Values of degree of spin polarisation near the Fermi level and mean nearest-neighbour distance were calculated for 6 crystals of four elements using PBEsol in the unnamed code and are tabulated here. The mean atomic mass is computed from the formula and is not an output of the calculations.

| crystal | degree of spin polarisation (%) | mean atomic mass (u) | mean nearest-neighbour distance (Å) |
|---|---|---|---|
| CaTiAsCl (Pmm2) | 70.69 | 49.6 | 2.5187 |
| Hf3Co3SiGe2 (P-6) | 1.15 | 98.4 | 2.4904 |
| Y2MnCoO6 (P-6m2) | 71.06 | 38.8 | 1.9553 |
| MgZnCuO3 (P3m1) | 35.62 | 33.5 | 1.9491 |
| AlFe2BiO6 (R3) | 99.75 | 44.4 | 1.9428 |
| ScTiAl2O6 (R3) | 99.99 | 24.3 | 1.9061 |

Crystals with a larger mean nearest-neighbour distance tend to have a higher mean atomic mass as well, though not without exception. One exception is CaTiAsCl compared with Hf3Co3SiGe2. Its mean nearest-neighbour distance of 2.5187 Å exceeds the 2.4904 Å of Hf3Co3SiGe2, while its mean atomic mass of 49.6 u is lower than the 98.4 u of Hf3Co3SiGe2. Of the crystals in the table, CaTiAsCl has the largest mean nearest-neighbour distance, at 2.5187 Å, and ScTiAl2O6 has the smallest mean nearest-neighbour distance, at 1.9061 Å.